Listed below are 13 films with (110) faces together with their work function and density of states near the Fermi level. These values were obtained from calculations with vdW-DF-C09 performed in SIESTA. The crystal structures had been relaxed beforehand with PBEsol.

| crystal | crystal structure | film | work function (eV) | DOS within 0.2 eV of the Fermi level (states/eV per atom) |
|---|---|---|---|---|
| ZrV2Pt2Si(110) | – | 8 Å, Zr at the surface | 3.34 | 0.70 |
| TiMoN(110) | I4_1md | 4.4 Å | 3.38 | 1.01 |
| TiSi2(110) | Fddd | 8.2 Å | 3.90 | 0.55 |
| TaC(110) | rock salt | 7.9 Å | 3.94 | 0.45 |
| MoSiGe(110) | I4mm | 6.9 Å | 4.20 | 0.70 |
| W5Mo2(110) | C2/m | 8.6 Å | 4.26 | 0.84 |
| Al2CoAg(110) | P4/mmm | 8.1 Å | 4.62 | 0.48 |
| GaCoAgAu(110) | P4mm | 6.1 Å | 4.63 | 0.71 |
| PdPtSiGe(110) | Pmc2_1 | 9.3 Å | 4.80 | 0.35 |
| Pd(110) | fcc | 21.9 Å | 4.87 | 2.14 |
| CoPtSiGe(110) | P4mm | 7.0 Å | 4.93 | 0.65 |
| Al5Ni7Pt2(110) | – | 14 Å, Pt at the surface | 5.08 | 0.55 |
| NiPt(110) | P4/mmm | 5.7 Å | 5.20 | 1.76 |

For these crystals, the density of states near the Fermi level was not a useful guide to the work function, as the two showed no clear relation. The density of states near the Fermi level was almost equal for ZrV2Pt2Si(110) (0.70 states/eV per atom) and GaCoAgAu(110) (0.71 states/eV per atom), whereas the work function was 3.34 eV for the former and 4.63 eV for the latter.